The table covers 14 crystals of two elements. Each row gives the mean nearest-neighbour distance and minimum direct gap as calculated with rev-vdW-DF2 in CP2K.

| crystal | structure | mean nearest-neighbour distance (Å) | minimum direct gap (eV) |
|---|---|---|---|
| SnTe | rock salt | 3.23 | 0.182 |
| RbH | rock salt | 2.99 | 2.853 |
| CaSe | rock salt | 2.96 | 2.908 |
| KH | rock salt | 2.81 | 3.425 |
| LiCl | rock salt | 2.56 | 6.316 |
| SiGe2 | I-4m2 | 2.44 | 0.562 |
| HgS | P3_221 | 2.44 | 1.084 |
| MoS2 | P6_3/mmc | 2.42 | 1.663 |
| ZrCl4 | P2/c | 2.40 | 3.452 |
| FeAs2 | Pnnm | 2.37 | 0.460 |
| TiCl4 | P2/c | 2.26 | 2.356 |
| NbN | I4_1md | 2.23 | 0.653 |
| Al2O3 | R-3c | 1.87 | 5.908 |
| FeO4 | C2/c | 1.60 | 0.882 |

SnTe has the largest mean nearest-neighbour distance in the table at 3.23 Å, and FeO4 the smallest mean nearest-neighbour distance at 1.60 Å. There is no clear trend between the mean nearest-neighbour distance and the minimum direct gap here. Compare ZrCl4 and FeAs2: almost equal in mean nearest-neighbour distance (2.40 Å vs. 2.37 Å), yet the minimum direct gap differs clearly (3.452 eV vs. 0.460 eV).